Calculated values of minimum direct gap and ionisation energy for 21 films with (100) faces are given below. All runs used HSE06 in VASP 6.6.1. The calculations started from structures already relaxed with PBEsol.

| crystal | crystal structure | film | minimum direct gap (eV) | ionisation energy (eV) |
|---|---|---|---|---|
| MgGeO3(100) | C2/m | 12.4 Å | 4.8 | 9.206 |
| HfTiO4(100) | C2/m | 12.1 Å | 4.8 | 8.446 |
| ZrTiO4(100) | – | 10 Å, O at the surface | 4.2 | 7.382 |
| TiO2(100) | P4_2/mnm | 9.2 Å | 3.9 | 8.736 |
| LaTaSi2O8(100) | I-4m2 | 3.4 Å | 3.3 | 7.738 |
| Cs2IF(100) | P4/mbm | 8.7 Å | 3.3 | 4.040 |
| SnO2(100) | rutile | 11.9 Å | 3.1 | 9.172 |
| SiGe5(100) | Imm2 | 4.0 Å, H-capped | 2.9 | 5.392 |
| CuAgS(100) | Cmcm | 7.8 Å | 2.6 | 6.306 |
| Al2GaAs3(100) | I-4m2 | 4.0 Å | 2.6 | 5.958 |
| AlGa4As4P(100) | I-4m2 | 4.0 Å | 2.3 | 5.781 |
| Al5As4P(100) | I-4m2 | 8.0 Å | 2.3 | 5.904 |
| LaTeF(100) | P4/nmm | 8.5 Å | 2.3 | 5.349 |
| YSc2InN4(100) | I-4m2 | 11.6 Å | 2.0 | 4.249 |
| Pb2SeS(100) | Pmn2_1 | 6.4 Å | 1.5 | 4.734 |
| Sr2Zn2SbAsF2(100) | – | 8 Å, Sb at the surface | 1.3 | 3.588 |
| Sc2GeTe4(100) | I-4m2 | 14.6 Å | 1.3 | 5.004 |
| Al4GaAs5(100) | I-4 | 18.0 Å | 1.2 | 5.373 |
| Al2Ga2InP5(100) | I-4m2 | 5.9 Å | 1.2 | 5.690 |
| Al3As2P(100) | I-4m2 | 6.0 Å | 1.1 | 5.882 |
| LiMgAs(100) | P4/nmm | 7.9 Å | 0.7 | 3.762 |

The ionisation energy of SiGe5(100) (5.392 eV) was close to that of Al4GaAs5(100) (5.373 eV). Their minimum direct gap still differed clearly, at 2.9 eV against 1.2 eV. The table showed a tendency for the minimum direct gap to be larger in crystals whose ionisation energy was higher. Al3As2P(100) and Cs2IF(100) were one exception. Although Al3As2P(100) had the higher ionisation energy (5.882 eV, against 4.040 eV for Cs2IF(100)), its minimum direct gap of 1.1 eV was smaller than the 3.3 eV of Cs2IF(100). Averaged over the 6 crystals that contain oxygen, the minimum direct gap was 4.0 eV, against 1.9 eV for the rest.